Data for crystals that contain hafnium: minimum direct gap and volume per atom

I used VASP with RPBE to calculate the minimum direct gap and volume per atom of 15 crystals that contain hafnium. The table collects the results. I did not calculate the mean atomic mass. It follows directly from the formula of each crystal.

\begin{tabular}{lrrr}
\hline
crystal & minimum direct gap (eV) & volume per atom (Å³) & mean atomic mass (u) \\
\hline
HfO2 (Pca2\_1) & 4.613 & 11.523 & 70 \\
HfAl2PbO6 (P4/mmm) & 2.988 & 10.636 & 54 \\
HfTiO4 (Pnc2) & 3.087 & 11.808 & 48 \\
ZrHfPb2O6 (R3m) & 3.179 & 15.234 & 78 \\
Sr2HfSnO6 (P4/m) & 3.527 & 14.229 & 57 \\
BaSrHf2O6 (Pmm2) & 3.968 & 14.834 & 68 \\
ZrHfSiGeO8 (I-4) & 4.202 & 10.591 & 42 \\
ZrHfO4 (I-4m2) & 4.237 & 14.636 & 56 \\
BaSrHf2O6 (P4/mmm) & 3.979 & 14.804 & 68 \\
ZrHfO4 (P-4m2) & 4.346 & 11.719 & 56 \\
Zr2HfTiO8 (Immm) & 2.519 & 12.648 & 45 \\
ZrHfTiGeO8 (I-4) & 3.389 & 11.075 & 43 \\
HfSiC2 (P3m1) & 0.885 & 13.476 & 58 \\
SrHfAl2O6 (R32) & 3.669 & 10.742 & 42 \\
ZrHfPb2O6 (P4/mmm) & 2.384 & 14.834 & 78 \\
\hline
\end{tabular}

The volume per atom tends to grow with the mean atomic mass, with some exceptions. The tendency does not hold for HfO2 and ZrHfO4 (I-4m2). The mean atomic mass of HfO2 is higher (70 u against 56 u), but its volume per atom (11.523 Å³) is smaller than that of ZrHfO4 (I-4m2) (14.636 Å³). In this table the largest volume per atom belongs to ZrHfPb2O6 (R3m), with 15.234 Å³, and the smallest volume per atom to ZrHfSiGeO8, with 10.591 Å³.